Using CP2K with LDA, the volume per atom and density were calculated for 11 crystals of four elements, and the results are collected in the table below. It should be said that the mean atomic mass is taken from the formula and not from the calculations.

```
crystal      structure  volume per atom (Å³)  mean atomic mass (u)  density (g/cm³)
AlIn4Sb3P2         R3m                  29.0                    91              5.2
In4SbAsP2          R3m                  27.7                    90              5.4
Hg5TeSeS3         Imm2                  27.1                   131              8.0
Cd2GeSnAs4       I-42m                  25.8                    89              5.8
ZnHgTeS           Pmm2                  25.8                   106              6.9
SnPb4TeS4          R3m                  25.6                   120              7.8
AlGa3In2As6       P3m1                  24.0                    76              5.3
Mg3ZnSe2S2          C2                  23.1                    45              3.2
MgCdSi2P4          I-4                  20.4                    40              3.2
La2AlBiO6          R-3                  13.4                    61              7.5
InCuH2O2            C2                  10.8                    35              5.4
```

The largest volume per atom is found for AlIn4Sb3P2 and the smallest for InCuH2O2, with values of 29.0 Å³ and 10.8 Å³. Crystals with a higher mean atomic mass mostly have a larger volume per atom as well, although this is a tendency and not a strict rule. SnPb4TeS4 departs from this tendency: its mean atomic mass is higher than that of In4SbAsP2 (120 u against 90 u), yet its volume per atom is smaller (25.6 Å³ against 27.7 Å³).